Here are the band gap and formation energy I calculated for 14 crystals of space group C2 that contain oxygen, using r2SCAN as implemented in GPAW. The column with the mean atomic mass needs no calculation, as it is fixed by the formula.

| crystal | mean atomic mass (u) | band gap (eV) | formation energy (eV/atom) |
|---|---|---|---|
| Al5BO | 23.1 | 0.00 | -0.433 |
| SiSn3O8 | 42.7 | 2.03 | -1.956 |
| TiWO5 | 44.5 | 2.55 | -2.686 |
| TiC3O8 | 17.7 | 2.97 | -1.468 |
| SiGeS2O2 | 32.8 | 3.13 | -1.386 |
| Lu2Y2S3O3 | 67.2 | 3.40 | -2.974 |
| SiGe2SnO8 | 35.0 | 3.65 | -1.950 |
| LaTa2AlO8 | 54.6 | 3.94 | -3.174 |
| Zr6TiGeO16 | 38.5 | 4.01 | -3.458 |
| Y2TaNbO8 | 48.3 | 4.14 | -3.534 |
| SiGe3O8 | 31.2 | 4.55 | -2.010 |
| LaYTa2O8 | 59.8 | 4.56 | -3.523 |
| TiGe2O6 | 32.1 | 4.83 | -2.209 |
| Si2GeO6 | 25.0 | 5.48 | -2.521 |

The formation energy and the mean atomic mass broadly run against each other here, so that a higher formation energy usually comes with a lower mean atomic mass. Not every pair fits, though. SiGe2SnO8 has a formation energy of -1.950 eV/atom and Si2GeO6 one of -2.521 eV/atom, so SiGe2SnO8 is the one with the higher formation energy, and still its mean atomic mass of 35.0 u is higher than the 25.0 u of Si2GeO6.

I also found Lu2Y2S3O3 and Y2TaNbO8 running the other way. The formation energy of Lu2Y2S3O3 is higher than that of Y2TaNbO8, -2.974 eV/atom versus -3.534 eV/atom, and yet the mean atomic mass of Lu2Y2S3O3 is higher, at 67.2 u versus 48.3 u. The mean formation energy is -3.410 eV/atom for the 3 crystals that contain tantalum and -2.096 eV/atom for all the others.

Whether all of these crystals can be made is not something these calculations can tell, and some of them exist only on paper so far.